### Films that contain oxygen: electron affinity, minimum direct gap and ionisation energy

Listed below are the electron affinity, minimum direct gap and ionisation energy of 13 films that contain oxygen. All values were calculated with HSE06@PBE using GPAW. The calculations were based on structures previously relaxed with PBE.

| crystal | crystal structure | film | electron affinity (eV) | minimum direct gap (eV) | ionisation energy (eV) |
|---|---|---|---|---|---|
| GeO2(100) | rutile | 15.6 Å | 6.3 | 3.32 | 9.6 |
| Ge2N2O(110) | Imm2 | 8.8 Å | 4.8 | 3.08 | 7.7 |
| PbSbAsO6(11-20) | P312 | 10.4 Å | 4.4 | 3.88 | 8.3 |
| Rh2O3(0001) | R-3c | 9.3 Å | 4.4 | 1.73 | 6.0 |
| SiO2(0001) | P3_221 | 18.4 Å | 4.3 | 5.59 | 9.8 |
| TaSi2BiO8(100) | I-4m2 | 3.4 Å | 4.1 | 3.36 | 7.5 |
| SiGeN2O(010) | Cc | 8.5 Å | 3.9 | 3.63 | 7.5 |
| Nb2O5(100) | C2/m | 19.4 Å | 3.7 | 3.96 | 7.1 |
| NaNO2(010) | Imm2 | 11.0 Å | 3.6 | 4.00 | 7.6 |
| Si3SO5(100) | – | 13 Å, S at the surface | 3.3 | 2.53 | 4.9 |
| MgZnO2(11-20) | R3m | 4.9 Å | 3.2 | 3.82 | 6.9 |
| CsNa2BO3(100) | Pmmn | 14.7 Å | 1.8 | 3.77 | 5.5 |
| YNbO4(110) | C2/c | 9.6 Å | 1.2 | 5.57 | 6.6 |

A tendency is seen for the electron affinity to be larger in crystals whose ionisation energy is higher. An exception is NaNO2(010): its ionisation energy is higher than that of Rh2O3(0001) (7.6 eV against 6.0 eV), yet its electron affinity is smaller (3.6 eV against 4.4 eV). A further exception is found for SiO2(0001) and Ge2N2O(110): the ionisation energy of SiO2(0001) is higher (9.8 eV against 7.7 eV), yet its electron affinity is smaller than that of Ge2N2O(110) (4.3 eV against 4.8 eV). An ionisation energy of 9.8 eV is calculated for SiO2(0001), the highest value in the table. The lowest, 4.9 eV, belongs to Si3SO5(100). A mean ionisation energy of 8.3 eV is found for the 3 crystals that contain germanium, compared with 7.0 eV for the rest.